## Computed elastic constant C11, elastic constant C12 and volume per atom of selected crystals that contain hafnium

Using MACE-MPA-0 as implemented in MACE, the elastic constant C11, elastic constant C12 and volume per atom of 11 crystals that contain hafnium were calculated. The results are shown below.

| crystal | structure | C11 (GPa) | C12 (GPa) | volume per atom (Å³) |
|---|---|---|---|---|
| MgHfSi | P6_3/mmc | 172.4 | 73 | 17.543 |
| HfTi2CN2 | I4mm | 525.1 | 178 | 10.592 |
| HfAl2SnO6 | P4/mmm | 314.9 | 146 | 10.362 |
| Ba2HfPbO6 | Fm-3m | 242.0 | 84 | 15.578 |
| HfTaAlC | P-6m2 | 309.0 | 110 | 15.438 |
| HfSiS4 | I4_1/amd | 112.4 | 38 | 21.152 |
| HfNb3O8 | R-3m | 383.9 | 208 | 10.762 |
| HfNbSn2O6 | Fm-3m | 264.5 | 101 | 14.034 |
| Hf4GeSn3 | P-43m | 48.3 | 66 | 32.651 |
| Hf2InN | P6_3/mmc | 238.8 | 81 | 16.800 |
| HfTaPb2O6 | P4/mmm | 299.0 | 99 | 14.037 |

Where the elastic constant C12 is higher, the elastic constant C11 is mostly higher as well. Not every pair follows the pattern. For HfNb3O8 and HfTi2CN2, the elastic constants C12 are 208 GPa and 178 GPa, so HfNb3O8 has the higher elastic constant C12, yet the elastic constants C11 are 383.9 GPa and 525.1 GPa, and the elastic constant C11 of HfNb3O8 is the lower one. Of all entries, Hf4GeSn3 has the lowest elastic constant C11 at 48.3 GPa, and HfTi2CN2 the highest at 525.1 GPa.